The maximum atomic spin moment and gap between filled and empty levels given here for 6 point defects in crystals that contain oxygen are results of vdW-DF-C09 calculations run in SIESTA. All crystal structures had previously been relaxed using HSE06.

```
crystal	crystal structure	defect	max. spin moment of an atom (μB)	gap between filled and empty levels (eV)
Sc2Si2O7	C2/m	Mn-doped, cell of 33 atoms	3.596	0.710
LiO	P6_3/mmc	Co-doped, cell of 72 atoms	1.805	0.589
Ba3V2O8	R-3m	3.12% P	0.630	0.457
ZrO2	P4_2/nmc	Rh-doped, cell of 48 atoms	0.622	0.320
Y2O3	Ia-3	P-doped, cell of 40 atoms	0.509	0.589
BaSc2Se4O12	P-1	Bi-doped, cell of 38 atoms	0.268	0.184
```

Mn-doped Sc2Si2O7 has the largest gap between filled and empty levels in the set, 0.710 eV, while Bi-doped BaSc2Se4O12 has the smallest gap between filled and empty levels, 0.184 eV. The maximum atomic spin moment and the gap between filled and empty levels tend to rise together across the table. Ba3V2O8 with 3.12% P and P-doped Y2O3 are one exception to this tendency: Ba3V2O8 with 3.12% P has the larger maximum atomic spin moment (0.630 μB against 0.509 μB), yet its gap between filled and empty levels is smaller (0.457 eV against 0.589 eV).